I ran PBE+D3(BJ) calculations in CP2K for 9 crystals of space group R3m, and the table gives the formation energy, volume per atom and density that came out of them. The mean atomic mass is not a result of the calculations. It follows from the formula.

| crystal | formation energy (eV/atom) | volume per atom (Å³) | density (g/cm³) | mean atomic mass (u) |
|---|---|---|---|---|
| BiSb | -0.012 | 32.93 | 8.340 | 165 |
| InSe | -0.492 | 29.56 | 5.443 | 97 |
| Ga6BSb4As3 | -0.053 | 24.90 | 5.435 | 81 |
| CdSiAs2 | 0.108 | 24.93 | 4.835 | 73 |
| AlGaIn2P4 | -0.349 | 23.01 | 4.061 | 56 |
| Al3Ga2As4P | -0.407 | 22.44 | 4.077 | 55 |
| GaS | -0.766 | 21.39 | 3.951 | 51 |
| ZnS | -0.911 | 19.57 | 4.134 | 49 |
| SiGeN2 | -0.570 | 13.17 | 4.059 | 32 |

- On the whole, the density is higher where the mean atomic mass is higher, though not in every case.
- The tendency does not hold for AlGaIn2P4 and ZnS. The mean atomic mass of AlGaIn2P4 is 56 u and that of ZnS is 49 u, but the density of AlGaIn2P4, 4.061 g/cm³, is lower than the 4.134 g/cm³ of ZnS.
- The density follows from two numbers: the mean atomic mass in u and the volume per atom in Å³. Their ratio, times 1.6605, is the density in g/cm³.
- The highest density in the table belongs to BiSb, at 8.340 g/cm³, and the lowest to GaS, at 3.951 g/cm³.